Using PBEsol in VASP 6.6.1, we computed the defect formation energy and density of states near the Fermi level of 6 point defects in crystals that contain titanium. The table summarizes what came out.

```
crystal   crystal structure                                                defect  defect formation energy (eV)  DOS within 0.4 eV of the Fermi level (states/eV per atom)
ZrTiSi4                P2/c                   Zr-on-Ti antisite, cell of 36 atoms                         0.000                                                      0.358
HfTi4N5                C2/m            Ti vacancy (site 2 of 2), cell of 29 atoms                         3.342                                                      0.330
Ti3Al8Mo               Imm2                      O interstitial, cell of 25 atoms                        −2.597                                                      0.577
Ti3Au                 Pm-3n                      H interstitial, cell of 33 atoms                        −0.719                                                      1.010
Ti3NbCN3                R3m                           C vacancy, cell of 31 atoms                         0.954                                                      0.415
HfTiSiGe                 Pm  Hf vacancy (next to 3 Ge and 4 Si), cell of 31 atoms                         2.812                                                      0.455
```

The highest defect formation energy in the table belongs to the Ti vacancy in HfTi4N5, and the lowest defect formation energy belongs to the O interstitial in Ti3Al8Mo. In most rows, a higher density of states near the Fermi level is paired with a lower defect formation energy. Treat this as a tendency, not a rule. The Hf vacancy in HfTiSiGe and the Zr-on-Ti antisite in ZrTiSi4 go against this tendency. The density of states near the Fermi level of the Hf vacancy in HfTiSiGe (0.455 states/eV per atom) is higher than that of the Zr-on-Ti antisite in ZrTiSi4 (0.358 states/eV per atom), yet its defect formation energy (2.812 eV) is higher than the defect formation energy of the Zr-on-Ti antisite in ZrTiSi4 (0.000 eV).